Table of films that contain selenium with electron affinity and band gap

Below are 8 films that contain selenium. The columns give their electron affinity and band gap. These values come from HSE06 calculations in VASP 6.6.1. The structures used here come from a relaxation with PBEsol.

```json
[
  {"crystal": "HgSe(110)", "crystal structure": "–", "film": "9 Å, Se at the surface", "electron affinity (eV)": 4.47, "band gap (eV)": 1.29},
  {"crystal": "SnSeS(110)", "crystal structure": "I4_1md", "film": "10.6 Å", "electron affinity (eV)": 5.00, "band gap (eV)": 1.33},
  {"crystal": "Sn2TeSe(11-20)", "crystal structure": "R-3m", "film": "4.3 Å", "electron affinity (eV)": 3.57, "band gap (eV)": 1.52},
  {"crystal": "CdHg2Se3(11-20)", "crystal structure": "P3m1", "film": "8.7 Å", "electron affinity (eV)": 4.38, "band gap (eV)": 1.55},
  {"crystal": "Pb3TeSe2(010)", "crystal structure": "P2_1/m", "film": "4.4 Å", "electron affinity (eV)": 3.22, "band gap (eV)": 1.94},
  {"crystal": "Pb2SeS(100)", "crystal structure": "P4/nmm", "film": "4.3 Å", "electron affinity (eV)": 3.00, "band gap (eV)": 2.24},
  {"crystal": "BeSe(110)", "crystal structure": "zinc blende", "film": "7.3 Å", "electron affinity (eV)": 3.16, "band gap (eV)": 3.48},
  {"crystal": "ZnBe3Se2S2(11-20)", "crystal structure": "R3m", "film": "3.6 Å", "electron affinity (eV)": 2.33, "band gap (eV)": 4.75}
]
```

The largest electron affinity belongs to SnSeS(110), with 5.00 eV. The smallest belongs to ZnBe3Se2S2(11-20), with 2.33 eV. The band gap mostly falls as the electron affinity grows. A few crystals may break this pattern.

SnSeS(110) and HgSe(110) go against this tendency. SnSeS(110) has the larger electron affinity, 5.00 eV against 4.47 eV. Yet its band gap is larger, 1.33 eV against 1.29 eV. A similar electron affinity does not mean a similar band gap. Pb3TeSe2(010) and BeSe(110) show this. Their electron affinities are 3.22 eV and 3.16 eV, their band gaps 1.94 eV and 3.48 eV.